Values of Poisson's ratio and Young's modulus for 18 crystals of three elements. They were calculated in GPAW with LDA.

```
crystal                Poisson's ratio  Young's modulus (GPa)
CaZn3O4 (Pm-3m)                 0.2929                  219.8
GeSnO4 (Cmmm)                   0.2928                  292.4
Be2CuAs2 (P-3m1)                0.3335                  102.2
Li2HF (C2/m)                    0.1680                  118.7
Be2CdS3 (I-4m2)                 0.2965                  108.3
YScN2 (P4/mmm)                  0.2002                  359.7
LaY3Se4 (Pm-3m)                 0.3263                   92.3
Nb2WMo (P2/m)                   0.3415                  239.2
BaAgAs (P6_3/mmc)               0.2498                   87.6
InAlSb2 (P-4m2)                 0.2853                   67.7
KYS2 (R-3m)                     0.2393                   82.4
Li3HF2 (C2/c)                   0.1862                  127.2
Al4CoOs3 (Im-3m)                0.2889                  313.8
LiAlSi (half-Heusler)           0.1757                  133.4
Zr3HfO8 (C222)                  0.4048                  112.5
Ga2NiRu (P4/mmm)                0.3227                  230.8
TiTaCu2 (Heusler)               0.4223                   88.0
CaMoS4 (I4_1/a)                 0.3715                   38.4
```

The Poisson's ratio of TiTaCu2 is 0.4223, the highest here. The Poisson's ratio of Li2HF is 0.1680, the lowest here. No clear trend connects Poisson's ratio with Young's modulus for these crystals.

Crystals that contain lithium number 3. On average their Poisson's ratio is 0.1766. For the remaining crystals it is 0.3112. Compare InAlSb2 with Al4CoOs3. Poisson's ratio: 0.2853 and 0.2889, nearly the same. Young's modulus: 67.7 GPa and 313.8 GPa, clearly different.